# Elemental crystals: computed density and volume per atom

The density and volume per atom given below were computed for 7 elemental crystals at the BLYP level, with the unnamed plane-wave code used for all runs.

```
crystal,density (g/cm³),volume per atom (Å³)
Cs (bcc),1.8,124.3
Rb (Pm-3m),1.3,109.5
Ba (I4_1/amd),3.5,65.4
Lu (P6/mmm),9.8,29.7
Hf (P6_3/mmc),12.7,23.3
Hf (bcc),12.9,22.9
Cr (bcc),7.2,11.9
```

Volume per atom and density run roughly against each other: the crystals with a larger volume per atom mostly have a lower density. Exceptions exist, such as Hf (P6_3/mmc) compared with Cr. The volume per atom of Hf (P6_3/mmc) (23.3 Å³) is larger than that of Cr (11.9 Å³), but its density (12.7 g/cm³) is higher than 7.2 g/cm³. Density is mean atomic mass divided by volume per atom. Hf (P6_3/mmc) has the larger volume per atom, but its atoms are heavier on average (178.49 u compared with 52.00 u for Cr), and this is why Hf (P6_3/mmc) ends up the denser of the two. Of all entries, Cs has the largest volume per atom, at 124.3 Å³, while Cr has the smallest volume per atom, at 11.9 Å³.

Measured volumes are usually slightly smaller than those from BLYP, and measured densities correspondingly slightly higher.